A table of change in volume per atom, distance to the site's neighbours and substitution energy for point defects in crystals that contain arsenic

The table lists the change in volume per atom, distance to the site's neighbours and substitution energy of 14 point defects in crystals that contain arsenic, calculated with PBEsol in GPAW 26.7.0.

```
crystal      crystal structure                      defect  change in volume (%)  mean distance to neighbours (Å)  substitution energy (eV)
Al3BAs4                   Amm2  Si-doped, cell of 32 atoms                  2.48                            2.483                     −0.82
MgSiAs2                  I-42d   P-doped, cell of 32 atoms                 −0.74                            2.413                     −0.24
InAs               zinc blende  Sr-doped, cell of 32 atoms                  2.46                            2.928                      0.13
CdAs2                   I4_122  Na-doped, cell of 24 atoms                  1.65                            2.829                      0.14
Al3In2As3P2                R3m   S-doped, cell of 30 atoms                  0.10                            2.491                      0.23
Ga2SbAs                   P3m1  Ge-doped, cell of 36 atoms                 −1.32                            2.444                      0.38
Ga3As2P                   P3m1  Be-doped, cell of 24 atoms                 −2.60                            2.243                      0.58
Ga3AlAs4                  Pmm2  Zn-doped, cell of 32 atoms                 −0.37                            2.426                      0.68
GaAl3As4                 P-43m  Zn-doped, cell of 32 atoms                 −0.29                            2.439                      0.84
Nb6As5P                     C2  Ge-doped, cell of 36 atoms                  0.02                            2.625                      0.89
Ga2InBAs4                   Pm  Ge-doped, cell of 32 atoms                  0.56                            2.556                      0.98
AlGa5As6                  P3m1  Si-doped, cell of 36 atoms                  0.15                            2.398                      1.19
Al2InAsP2                 P3m1  Ge-doped, cell of 24 atoms                  0.98                            2.441                      1.83
Al3SbAsP                  P3m1  Sn-doped, cell of 24 atoms                  2.78                            2.593                      1.96
```

Knowing the change in volume per atom of a crystal in this set says little about its substitution energy. Energies are for neutral defects, with the pure elements as the source and sink of exchanged atoms.